Here are 9 strontium-doped crystals, each with its maximum gap near the Fermi level, distance to the site's neighbours and change in volume per atom as calculated using PBEsol in VASP 6.6.1.

| crystal | crystal structure | defect | max. gap near the Fermi level (eV) | mean distance to neighbours (Å) | change in volume (%) |
|---|---|---|---|---|---|
| YScInN3 | P3m1 | Sr-doped, cell of 24 atoms | 1.155 | 2.4829 | 1.8 |
| NaScO2 | R-3m | Sr-doped, +4.5% biaxial strain in the (0001) plane, cell of 28 atoms | 3.849 | 2.4871 | 1.4 |
| CaClF | P4/nmm | Sr-doped, cell of 24 atoms | 5.530 | 2.4657 | 2.1 |
| YSc2AlN4 | P2/m | Sr-doped, cell of 32 atoms | 0.312 | 2.3987 | 1.6 |
| La2O3 | P-3m1 | Sr-doped, cell of 30 atoms | 3.891 | 2.6037 | 0.4 |
| BaH2 | fluorite | Sr-doped, cell of 48 atoms | 0.808 | 2.5923 | -1.4 |
| Na2PdC2 | P-3m1 | Sr-doped, −1.2% biaxial strain in the (0001) plane, cell of 30 atoms | 0.767 | 2.6671 | 0.0 |
| BaTiO3 | Amm2 | Sr-doped, cell of 30 atoms | 2.051 | 2.7934 | -1.4 |
| CsKH2 | R-3m | Sr-doped, cell of 28 atoms | 2.224 | 2.5287 | -2.0 |

The distance to the site's neighbours spans the range from 2.3987 Å for Sr-doped YSc2AlN4 to 2.7934 Å for Sr-doped BaTiO3. As a loose trend, the distance to the site's neighbours is smaller in those crystals whose change in volume per atom is larger. The comparison of Sr-doped Na2PdC2 with Sr-doped CsKH2 goes against the trend. With 0.0 % to -2.0 %, Sr-doped Na2PdC2 has the larger change in volume per atom, but with 2.6671 Å to 2.5287 Å, its distance to the site's neighbours is the larger of the two. The 3 crystals that contain scandium have a mean distance to the site's neighbours of 2.4562 Å, against 2.6085 Å for the rest.